Calculated values (PBEsol, SIESTA) of the density of states near the Fermi level and work function are listed for 7 films that contain lithium. Before these calculations, the structures had been relaxed with PBE.

```
crystal          crystal structure                     film  DOS within 0.2 eV of the Fermi level (states/eV per atom)  work function (eV)
LiHfGa(11-20)                P-6m2                    4.4 Å                                                      1.155               3.288
LiAl2Ni(110)               Heusler                    4.2 Å                                                      0.372               3.569
Li2ZnSi3(11-20)               P3m1                    8.1 Å                                                      0.267               3.959
Li5Bi(10-10)                   R32                    4.5 Å                                                      0.393               2.312
LiZn(111)                        –  14 Å, Li at the surface                                                      0.335               2.482
LiGe(110)                   I4_1/a                    7.0 Å                                                      0.316               3.466
LiBe2GePb(100)              P4/nmm                    7.9 Å                                                      0.183               3.640
```

In most cases, the crystal with the larger work function has the lower density of states near the Fermi level. Counterexample: LiHfGa(11-20) and Li5Bi(10-10). Work function: 3.288 eV and 2.312 eV. Density of states near the Fermi level: 1.155 states/eV per atom and 0.393 states/eV per atom. So LiHfGa(11-20) has the larger work function and yet the higher density of states near the Fermi level. Density of states near the Fermi level: maximum 1.155 states/eV per atom (LiHfGa(11-20)), minimum 0.183 states/eV per atom (LiBe2GePb(100)).